**Computed longitudinal speed of sound, Debye temperature, density of states near the Fermi level and Young's modulus for a set of crystals of the NiAs type**

This data set lists the longitudinal speed of sound, Debye temperature, density of states near the Fermi level and Young's modulus of 13 crystals of the NiAs type, all calculated with PBEsol in GPAW 26.7.0.

```
crystal	longitudinal speed of sound (km/s)	elastic Debye temperature (K)	DOS within 0.2 eV of the Fermi level (states/eV per atom)	Young's modulus (GPa)
AuSn	3.2	169.18	0.32	66
NiSe	4.8	270.37	0.63	84
MnSe	4.0	295.37	0.79	85
PtBi	3.4	177.37	0.46	91
ScSe	5.5	384.56	0.69	130
NiAs	5.3	355.20	0.57	140
NiSb	4.8	327.93	0.50	149
ScS	7.4	554.16	0.59	172
ZrSe	5.7	411.73	0.36	204
TaAs	5.2	383.85	0.30	279
NbP	7.3	554.14	0.42	291
HfC	5.8	478.04	0.23	351
WN	6.8	604.73	0.39	637
```

- Across the table, crystals with a higher Debye temperature tend to have a higher Young's modulus as well, although the trend is not strict.
- One departure from this trend is ScSe: its Debye temperature of 384.56 K is higher than that of NiSb (327.93 K), yet its Young's modulus, 130 GPa, is lower than the 149 GPa of NiSb.
- Of all entries, WN has the highest Young's modulus, at 637 GPa, while AuSn has the lowest Young's modulus, at 66 GPa.